### Calculated net spin moment per atom and formation energy of crystals of two elements

Calculations with PBEsol in Quantum ESPRESSO have now been completed for 7 crystals of two elements, and the table presents the resulting net spin moment per atom and formation energy.

```
crystal              net moment per atom (μB)  formation energy (eV/atom)
MnAl (P4/mmm)                            0.00                      -0.105
Fe3Pt (P-4m2)                            0.00                      -0.030
Fe5Ni (P-6m2)                            0.31                       0.037
VO2 (I4/m)                               0.33                      -2.406
Ni3Pd (Imm2)                             0.58                       0.084
ZrFe2 (cubic Laves)                      1.01                      -0.310
FeCo (Imma)                              2.20                      -0.017
```

The data do not show any evident connection between the net spin moment per atom and the formation energy.